## Crystals of the CsCl type: Grüneisen parameter, heat capacity at 300 K, formation energy and linear thermal expansion coefficient at 300 K

For 6 crystals of the CsCl type, this entry gives Grüneisen parameter, heat capacity at 300 K, formation energy and linear thermal expansion coefficient at 300 K as obtained from PBE calculations in VASP.

```
crystal  Grüneisen parameter at 300 K  isobaric heat capacity at 300 K (J/(K·mol of atoms))  formation energy (eV/atom)  linear thermal expansion at 300 K (×10⁻⁶/K)
InPd                            2.984                                                    26                       −0.48                                         20.0
InRh                            2.481                                                    25                       −0.39                                         13.1
MgAg                            2.013                                                    25                       −0.25                                         22.5
LiPb                            1.614                                                    25                       −0.29                                         29.2
AlNi                            1.967                                                    23                       −0.66                                         12.8
AlCo                            1.696                                                    22                       −0.61                                          9.9
```

In most cases, a crystal whose formation energy is higher also has a larger linear thermal expansion coefficient at 300 K. InRh runs against this tendency: its formation energy of −0.39 eV/atom is higher than that of InPd (−0.48 eV/atom), yet its linear thermal expansion coefficient at 300 K, 13.1 ×10⁻⁶/K, is smaller than the 20.0 ×10⁻⁶/K of InPd. Between AlNi, at −0.66 eV/atom, and MgAg, at −0.25 eV/atom, lie all other formation energies of the table.